## Calculated density and density of states near the Fermi level for crystals that contain tantalum

The table lists density and density of states near the Fermi level for 8 crystals that contain tantalum. All values were calculated with PBE in Quantum ESPRESSO 7.5.

```json
[
  {"crystal": "TaAuPb2O6 (Fm-3m)", "density (g/cm³)": 10.330, "DOS within 0.2 eV of the Fermi level (states/eV per atom)": 0.27},
  {"crystal": "Ta4WC5 (I4/m)", "density (g/cm³)": 14.539, "DOS within 0.2 eV of the Fermi level (states/eV per atom)": 0.35},
  {"crystal": "TaW3 (P2/m)", "density (g/cm³)": 18.410, "DOS within 0.2 eV of the Fermi level (states/eV per atom)": 0.35},
  {"crystal": "Ta2NbV2C5 (Immm)", "density (g/cm³)": 9.799, "DOS within 0.2 eV of the Fermi level (states/eV per atom)": 0.46},
  {"crystal": "TaVC2 (P-6m2)", "density (g/cm³)": 10.501, "DOS within 0.2 eV of the Fermi level (states/eV per atom)": 0.47},
  {"crystal": "Ta2V2WC5 (R-3m)", "density (g/cm³)": 11.498, "DOS within 0.2 eV of the Fermi level (states/eV per atom)": 0.52},
  {"crystal": "TaAl2Ni (I-4m2)", "density (g/cm³)": 8.234, "DOS within 0.2 eV of the Fermi level (states/eV per atom)": 0.78},
  {"crystal": "Ta2Co (I4/mcm)", "density (g/cm³)": 14.986, "DOS within 0.2 eV of the Fermi level (states/eV per atom)": 0.88}
]
```

Here the density of states near the Fermi level of a crystal does not help to predict its density. No crystal in the table exceeds Ta2Co in density of states near the Fermi level, at 0.88 states/eV per atom. None falls below TaAuPb2O6, at 0.27 states/eV per atom.